Comparing elastic constant C12, shear modulus and elastic constant C11 among crystals of space group P3m1

For 15 crystals of space group P3m1, the elastic constant C12, shear modulus and elastic constant C11 were computed with PBE+D3(BJ). The program used was GPAW 26.7.0. The table summarises the results.

| crystal | C12 (GPa) | shear modulus (GPa) | C11 (GPa) |
|---|---|---|---|
| MgCdPI | 38 | 7 | 69.66 |
| LaInTe3 | 23 | 11 | 47.96 |
| LaGaTe3 | 23 | 14 | 51.71 |
| LaAlTe3 | 22 | 14 | 52.71 |
| GaIn3TeSe3 | 19 | 15 | 63.06 |
| Al4Te2SeS | 23 | 17 | 83.51 |
| Ga3InTeSe3 | 22 | 18 | 77.56 |
| CuAsPCl | 37 | 18 | 98.46 |
| Ga3InSe3S | 25 | 19 | 86.86 |
| Sn2SeS3 | 32 | 23 | 120.90 |
| ZrPI | 21 | 24 | 95.30 |
| Hf2SeS3 | 26 | 28 | 137.98 |
| SiSeS | 41 | 32 | 182.65 |
| NbWSe2S2 | 50 | 37 | 193.29 |
| Mo4Te3Se4S | 36 | 41 | 170.65 |

There is a general tendency for the elastic constant C12 to be higher where the elastic constant C11 is higher. The tendency does not hold for every pair. Compare ZrPI and MgCdPI: ZrPI has the higher elastic constant C11 (95.30 GPa against 69.66 GPa), while its elastic constant C12 is lower (21 GPa against 38 GPa). Of the crystals in the table, NbWSe2S2 has the highest elastic constant C12, 50 GPa, and GaIn3TeSe3 has the lowest, 19 GPa. If we separate the 7 crystals that contain tellurium from the rest, we find an average elastic constant C12 of 24 GPa for this group and 34 GPa for the remaining crystals.